## Films with (11-20) faces: ionisation energy, band gap and electron affinity

The table below gives the ionisation energy, band gap and electron affinity of 11 films with (11-20) faces. All values were obtained from PBEsol+D3(BJ) calculations carried out in SIESTA 5.4.2. The structures were not relaxed in this step but had already been optimised with PBE.

| crystal | crystal structure | film | ionisation energy (eV) | band gap (eV) | electron affinity (eV) |
|---|---|---|---|---|---|
| ZnS(11-20) | R3m | 3.8 Å | 6.150 | 3.51 | 2.645 |
| LiAlO2(11-20) | R-3m | 7.1 Å | 5.735 | 3.29 | 2.447 |
| Mg2SeS(11-20) | R3m | 8.3 Å | 6.200 | 2.94 | 3.260 |
| MgZn3Se2S2(11-20) | P3m1 | 6.0 Å | 6.037 | 2.65 | 3.390 |
| MgZn3O4(11-20) | P3m1 | 8.2 Å | 5.854 | 1.79 | 4.062 |
| Zn3GeO4(11-20) | R3m | 5.1 Å | 5.728 | 1.51 | 4.213 |
| ZnSiN2(11-20) | R3m | 9.3 Å | 5.433 | 1.20 | 4.236 |
| AlInHgO4(11-20) | R3m | 8.4 Å | 6.113 | 1.06 | 5.050 |
| CdHgTeSe(11-20) | P3m1 | 11.4 Å | 5.205 | 0.98 | 4.220 |
| AlInCdO4(11-20) | R3m | 5.0 Å | 5.548 | 0.83 | 4.717 |
| GaInAsP(11-20) | R3m | 6.2 Å | 5.090 | 0.54 | 4.549 |

A larger band gap is, on the whole, accompanied by a smaller electron affinity. AlInHgO4(11-20) and GaInAsP(11-20) depart from this pattern: with 1.06 eV against 0.54 eV, AlInHgO4(11-20) has the larger band gap, yet its electron affinity of 5.050 eV is larger than the 4.549 eV found for GaInAsP(11-20). Values of the band gap range from 0.54 eV for GaInAsP(11-20) to 3.51 eV for ZnS(11-20). The mean band gap is 3.03 eV for the 3 crystals that contain sulfur and 1.40 eV for those that do not.